## Calculated net spin moment per atom, work function and surface energy of films with (110) faces

Calculations with PBEsol in SIESTA give the net spin moment per atom, work function and surface energy of the 15 films with (110) faces listed in the table below.

```
crystal        crystal structure    film  net moment per atom (μB)  work function (eV)  surface energy (J/m²)
Al2CoAg(110)                P4mm   9.0 Å                      0.10                 4.4                    1.4
Fe2CoAu(110)                Pmmm   8.5 Å                      1.81                 4.9                    2.1
MnAu4(110)                  I4/m   4.6 Å                      0.85                 5.0                    1.6
MnFe3(110)                P4/mmm   7.8 Å                      2.02                 4.7                    3.3
GaFe3(110)                 Fm-3m   8.0 Å                      1.73                 4.6                    2.4
FeCoPd(110)                 I4mm   3.9 Å                      1.78                 4.6                    2.4
FeCo2Ge(110)             Heusler   4.0 Å                      1.26                 4.5                    2.2
VFe(110)               CsCl type  16.1 Å                      0.25                 4.2                    2.8
Fe(110)                      bcc  11.9 Å                      2.31                 4.6                    3.1
FeCo2Si(110)             Heusler   7.8 Å                      1.24                 4.7                    2.4
BeCoNiGe(110)              F-43m   5.8 Å                      0.00                 4.9                    1.9
LiMnPd2(110)             Heusler   8.5 Å                      1.16                 4.0                    1.6
TiVSi4(110)                 F222   6.0 Å                      0.20                 4.1                    2.7
CoNiPd2(110)                Pmm2   4.3 Å                      0.81                 5.1                    2.0
FeRu2Si(110)             Heusler   4.2 Å                      0.81                 4.7                    2.8
```

Between the surface energy and the work function no clear relation can be seen in this table. Of all the crystals in the table, CoNiPd2(110) has the largest work function, 5.1 eV, and LiMnPd2(110) the smallest, 4.0 eV.